### Crystals that contain yttrium: Young's modulus, elastic constant C13, maximum zone-centre phonon frequency without LO shift and elastic constant C12

For 9 crystals that contain yttrium, Young's modulus, elastic constant C13, maximum zone-centre phonon frequency without LO shift and elastic constant C12 were calculated with PET-OMAD-S in UPET and are tabulated below. Calculations of this kind cannot confirm that every crystal here can be made. Some exist only on paper.

```
crystal    structure  Young's modulus (GPa)  C13 (GPa)  max. phonon at Γ, no LO shift (cm⁻¹)  C12 (GPa)
YSc3In3N7        R3m                  266.7       95.2                                 612.6      110.0
YCuAsP        P4/nmm                  148.1       58.8                                 294.1       68.1
KYCu10        P6/mmm                  110.8       72.0                                 281.1       67.3
Y3Al2InN6       P3m1                   93.4       86.1                                 742.2       96.0
KYAu10        P6/mmm                   88.5       94.2                                 209.8       85.8
YH2Cl         P6/mmm                   68.8        6.8                                1321.6       21.8
Y2InPdGe4     P4/mmm                   65.0       60.4                                 216.7       80.5
YTlTe2          R-3m                   51.0       25.9                                 176.0       17.9
Rb3Y2P3         R-3m                   15.4        8.8                                 384.9       24.1
```

Among these crystals, YSc3In3N7 shows the highest Young's modulus and Rb3Y2P3 the lowest, with 266.7 GPa and 15.4 GPa. A higher Young's modulus tends to go with a higher elastic constant C13. Compared with KYAu10, YCuAsP has a higher Young's modulus, 148.1 GPa against 88.5 GPa, but a lower elastic constant C13, 58.8 GPa against 94.2 GPa.